We calculated the formation energy, density of states near the Fermi level and volume per atom of 10 crystals of space group P3m1 that contain silver with PBEsol, running the calculations in Quantum ESPRESSO 7.5. The table gathers the results. One column needs no calculation at all: the mean atomic mass comes straight from the formula.

```
crystal     formation energy (eV/atom)  DOS within 0.2 eV of the Fermi level (states/eV per atom)  volume per atom (Å³)  mean atomic mass (u)
Al3NiAg                        -0.3180                                                        0.2                  15.3                  49.5
GaAgSO                         -0.5404                                                        0.4                  16.3                  56.4
CuAgIrRu                        0.1821                                                        0.7                  13.9                 116.2
InAgSe2                        -0.2940                                                        0.2                  27.5                  95.2
Al3CoAg                        -0.2905                                                        0.3                  15.1                  49.5
CuAgAuSn                        0.0583                                                        0.4                  19.1                 121.8
CoCuAg                          0.3029                                                        0.9                  13.0                  76.8
InNi3AgBi                       0.0654                                                        0.5                  15.3                 101.3
Ta2Cu3Ag                        0.2311                                                        0.6                  14.7                 110.1
Al6CoCu2Ag                     -0.2551                                                        0.2                  14.8                  45.6
```

A crystal with a larger volume per atom will, more often than not, have a lower formation energy. CuAgAuSn and Al3NiAg run against this tendency. CuAgAuSn has the larger volume per atom of the two (19.1 Å³ and 15.3 Å³), while its formation energy is higher (0.0583 eV/atom and -0.3180 eV/atom). Judging by volume per atom alone, you might expect the trend to hold for InAgSe2 and GaAgSO, since InAgSe2 has the larger volume per atom (27.5 Å³ against 16.3 Å³). It does not hold here either: the formation energy of InAgSe2, -0.2940 eV/atom, is higher than the -0.5404 eV/atom found for GaAgSO. Ta2Cu3Ag and Al6CoCu2Ag have nearly the same volume per atom, 14.7 Å³ and 14.8 Å³, but clearly different formation energy: 0.2311 eV/atom against -0.2551 eV/atom. We cannot tell from these calculations whether all of the crystals can be made. Some of them exist only on paper.